Calculated maximum atomic spin moment, density of states near the Fermi level and Fermi velocity of crystals that contain silver

I used FLEUR MaX-R8.1 with LDA (VWN) to calculate the maximum atomic spin moment, density of states near the Fermi level and Fermi velocity for 10 crystals that contain silver. The table gives the values I obtained. The crystal structures used here had already been relaxed with PBE. The mean atomic mass in the table is not a result of my calculations. It follows directly from the formula of each crystal.

```
crystal    structure  mean atomic mass (u)  max. spin moment of an atom (μB)  DOS within 0.2 eV of the Fermi level (states/eV per atom)  mean Fermi velocity (×10⁵ m/s)
CoAgPdPt        Pmmm                 117.1                             2.018                                                      1.550                           2.354
Co2NiAg       P4/mmm                  71.1                             1.750                                                      1.518                           2.361
Co2AgIr       P4/mmm                 104.5                             1.834                                                      1.450                           2.693
Ag3Mo          Fm-3m                 104.9                             0.359                                                      1.218                           1.703
TiGa2Ag      Heusler                  73.8                             0.039                                                      0.961                           2.802
Mn2ZnAg       P4/mmm                  70.8                             3.331                                                      0.942                           3.232
TiAl2Ag      Heusler                  52.4                             0.000                                                      0.904                           2.777
CoCu2Ag         Cmmm                  73.5                             1.525                                                      0.851                           3.010
VAg3      Cu3Au type                  93.6                             2.636                                                      0.760                           3.259
Co2Ag      CdI2 type                  75.2                             1.709                                                      0.729                           3.935
```

I could not find any clear relation between the mean atomic mass and the maximum atomic spin moment in this table. Although the mean atomic mass of Co2AgIr (104.5 u) hardly differs from that of Ag3Mo (104.9 u), the maximum atomic spin moment is 1.834 μB in one case and 0.359 μB in the other.